## Data on volume per atom and density for crystals that contain zinc

Calculations with r2SCAN+D3(BJ)+SOC in the unnamed plane-wave code supplied the volume per atom and density shown here for 10 crystals that contain zinc. Only the formula is needed for the mean atomic mass, so it is not a result of the calculations.

```
crystal             volume per atom (Å³)  mean atomic mass (u)  density (g/cm³)
Zn3HgTe2Se2 (P3m1)                 26.67                 101.2              6.3
ZnTe (zinc blende)                 28.06                  96.5              5.7
Zn3CdTe2Se2 (P3m1)                 26.64                  90.2              5.6
Zn2TeSe (I-42d)                    25.09                  84.3              5.6
MgZn3Te2Se2 (P3m1)                 26.22                  79.2              5.0
MgZnTeSe (Cc)                      27.16                  74.1              4.5
ZnSe (zinc blende)                 22.36                  72.2              5.4
ZnS (zinc blende)                  19.27                  48.7              4.2
ZnO (zinc blende)                  11.68                  40.7              5.8
ZnBeGe2N4 (I-4)                    10.13                  34.5              5.6
```

As a rule, though not always, the entries with a larger volume per atom also show a higher mean atomic mass. MgZnTeSe and Zn3CdTe2Se2 run against this tendency: MgZnTeSe has the larger volume per atom of the two (27.16 Å³ against 26.64 Å³), yet its mean atomic mass is lower (74.1 u against 90.2 u). For ZnO 11.68 Å³, ZnS 19.27 Å³, ZnSe 22.36 Å³, ZnTe 28.06 Å³, where one element moves down its group, the volume per atom goes up at every step.

Calculations like these say nothing about whether all the crystals can be made. Some of them exist only on paper.